# Computed mean nearest-neighbour distance and surface energy for a set of films with (10-10) faces that contain carbon

The table lists the mean nearest-neighbour distance and surface energy of 8 films with (10-10) faces that contain carbon, calculated with MACE-MPA-0 in MACE.

| crystal | crystal structure | film | mean nearest-neighbour distance (Å) | surface energy (J/m²) |
|---|---|---|---|---|
| ZrHfC2(10-10) | R-3m | 5.7 Å | 2.1364 | 3.49 |
| TaVC2(10-10) | R-3m | 4.4 Å | 2.0216 | 3.03 |
| Nb2C(10-10) | CdI2 type | 10.8 Å | 2.1603 | 2.72 |
| NbC(10-10) | NiAs type | 10.7 Å | 2.2075 | 2.29 |
| Hf2CO(10-10) | R-3m | 3.8 Å | 2.1225 | 2.12 |
| Mo3P2C(10-10) | R32 | 9.4 Å | 2.2414 | 2.07 |
| Y2CO(10-10) | R-3m | 4.0 Å | 2.1896 | 1.42 |
| NbMnC2(10-10) | P6_3/mmc | 12.2 Å | 1.9719 | 1.12 |

Within this set, the surface energy gives no useful indication of the mean nearest-neighbour distance.